Calculated mean nearest-neighbour distance and density for crystals that contain sulfur

This page collects the calculated mean nearest-neighbour distance and density of 13 crystals that contain sulfur, obtained with LDA in CP2K 2026.2. Some of these crystals exist only on paper, and calculations like these cannot tell whether all of them can be made.

| crystal | structure | mean nearest-neighbour distance (Å) | density (g/cm³) |
|---|---|---|---|
| RbBiS2 | R-3m | 2.9299 | 5.458 |
| Ge4Te2SeS | C2/m | 2.7652 | 6.058 |
| MgCdSeS | Cm | 2.5036 | 4.106 |
| GeSn3Se6S2 | P-3m1 | 2.6283 | 5.809 |
| SnPb2TeS2 | Imm2 | 2.8990 | 7.542 |
| Ge3SnSe3S | Pmm2 | 2.6321 | 5.724 |
| SnPb3TeSe2S | Pmmm | 2.9520 | 8.070 |
| GaCuTeS | Cc | 2.3364 | 5.584 |
| NaMoS3 | cubic perovskite | 2.5237 | 3.527 |
| Ga2TeS | P4/mmm | 2.7514 | 5.948 |
| Ti2GaTlS6 | Pmm2 | 2.3118 | 4.292 |
| MgCd2S3 | P3m1 | 2.4785 | 4.023 |
| Zn2CdS3 | Imm2 | 2.3320 | 4.597 |

A higher density tends to go with a larger mean nearest-neighbour distance. One exception is Zn2CdS3 compared with NaMoS3: a higher density (4.597 g/cm³ against 3.527 g/cm³), but a smaller mean nearest-neighbour distance (2.3320 Å against 2.5237 Å).